**Point defects in crystals that contain germanium: outward shift of the neighbours and maximum shift of a host atom**

Listed below are 8 point defects in crystals that contain germanium together with their outward shift of the neighbours and maximum shift of a host atom, as calculated in MACE at the MACE-MPA-0 level.

```
crystal	crystal structure	defect	mean outward shift of neighbours (Å)	max. shift of a host atom (Å)
Si7Ge3	R3m	Si vacancy (site 2 of 7), cell of 29 atoms	-0.54	1.974
Si3Ge5	R3m	Si vacancy (site 5 of 6), cell of 47 atoms	-0.54	1.843
Ge3As4	P31c	As vacancy (site 3 of 4), cell of 27 atoms	-0.25	0.467
Ca2GeO4	P2_1/c	Ge-on-Ca antisite (site 2 of 2), cell of 28 atoms	0.07	0.415
HfSi2GeO8	Pmm2	O vacancy (site 4 of 8), cell of 23 atoms	0.12	0.369
Si15Ge	P3m1	Si vacancy (site 12 of 15), cell of 47 atoms	-0.33	0.336
Hf3GeO8	P-43m	Hf vacancy, cell of 23 atoms	0.16	0.188
GeC	R3m	C vacancy (site 5 of 5), cell of 29 atoms	-0.07	0.074
```

Of the crystals listed, the Si vacancy in Si7Ge3 has the largest maximum shift of a host atom (1.974 Å) and the C vacancy in GeC the smallest (0.074 Å). The outward shift of the neighbours and the maximum shift of a host atom tend to move in opposite directions: a larger outward shift of the neighbours mostly goes with a smaller maximum shift of a host atom. One case running against this is the Ge-on-Ca antisite in Ca2GeO4, whose outward shift of the neighbours (0.07 Å) exceeds that of the Si vacancy in Si15Ge (−0.33 Å) while its maximum shift of a host atom (0.415 Å) is larger than that of the Si vacancy in Si15Ge (0.336 Å). The mean maximum shift of a host atom is 1.131 Å among the 4 crystals that contain silicon and 0.286 Å among those that do not.